**Values of minimum direct gap and mean nearest-neighbour distance for a set of films with (11-20) faces**

Below are the minimum direct gap and mean nearest-neighbour distance of 9 films with (11-20) faces, all calculated with LDA in VASP.

<table>
<tr><th>crystal</th><th>crystal structure</th><th>film</th><th>minimum direct gap (eV)</th><th>mean nearest-neighbour distance (Å)</th></tr>
<tr><td>HgZnTe2(11-20)</td><td>R3m</td><td>4.4 Å</td><td>1.71</td><td>2.59</td></tr>
<tr><td>ZnTe(11-20)</td><td>wurtzite</td><td>8.5 Å</td><td>2.12</td><td>2.55</td></tr>
<tr><td>Cs2ICl(11-20)</td><td>R-3m</td><td>10.0 Å</td><td>3.60</td><td>3.38</td></tr>
<tr><td>Cd2TeS(11-20)</td><td>P3m1</td><td>8.6 Å</td><td>1.50</td><td>2.53</td></tr>
<tr><td>NaNbO3(11-20)</td><td>R3c</td><td>10.8 Å</td><td>2.64</td><td>1.95</td></tr>
<tr><td>AlIn4As2P3(11-20)</td><td>R3m</td><td>6.2 Å</td><td>0.61</td><td>2.48</td></tr>
<tr><td>Mg4Se3S(11-20)</td><td>R3m</td><td>6.2 Å</td><td>2.63</td><td>2.45</td></tr>
<tr><td>MgHgS2(11-20)</td><td>R3m</td><td>4.1 Å</td><td>2.53</td><td>2.36</td></tr>
<tr><td>Al5SbAs3P(11-20)</td><td>R3m</td><td>4.0 Å</td><td>1.88</td><td>2.38</td></tr>
</table>

The minimum direct gap and the mean nearest-neighbour distance don't seem to be related in any clear way here.